# Young's modulus, Debye temperature, formation energy and density of crystals that contain tantalum

Each of the 14 crystals that contain tantalum in the table was calculated with MACE-MPA-0 in MACE 0.3.16, and the table gives the resulting Young's modulus, Debye temperature, formation energy and density.

```
crystal      structure  Young's modulus (GPa)  elastic Debye temperature (K)  formation energy (eV/atom)  density (g/cm³)
TaNb3VN5            Cm                    392                         613.54                     -1.0109            9.119
TiTaN2           P-3m1                    382                         576.95                     -1.2529           10.253
Ta3Si4Ge2           C2                    351                         507.47                     -0.3788            9.870
TaNb3SiC3         P3m1                    322                         542.71                     -0.5781            8.640
ZrTaCo4Si4        C2/m                    287                         531.93                     -0.6577            7.939
NaTaO2        P6_3/mmc                    265                         513.99                     -2.2409            8.928
Ta3Nb4VC5N3         Cm                    245                         452.46                     -0.4807            9.886
Ta3Nb4VC8           Cm                    220                         429.28                     -0.2110            9.599
Ba2TiTaO6        Fm-3m                    219                         478.59                     -3.1652            7.237
TaNb2Co8Mo       P-4m2                    209                         395.60                     -0.1284           10.259
Ta2NbN5         Cmc2_1                    207                         432.43                     -1.0137            8.385
Ta12Ga3Ge         Fm-3                    180                         280.22                     -0.1586           15.276
TaNbRu2         P4/mmm                    177                         306.53                     -0.2766           12.178
LaScTa2O8           P2                    115                         347.59                     -3.3561            7.082
```

There is a general tendency for a higher Young's modulus to go with a higher Debye temperature. A departure from this pattern is seen for Ta3Si4Ge2 and ZrTaCo4Si4. Their Young's moduli are 351 GPa and 287 GPa, so Ta3Si4Ge2 has the higher Young's modulus, but the Debye temperatures are 507.47 K and 531.93 K, so the Debye temperature of Ta3Si4Ge2 is lower. Likewise, Ta12Ga3Ge has the higher Young's modulus when set against LaScTa2O8, at 180 GPa versus 115 GPa, while its Debye temperature, at 280.22 K, is lower than the 347.59 K of LaScTa2O8. The Debye temperature ranges from 280.22 K for Ta12Ga3Ge to 613.54 K for TaNb3VN5.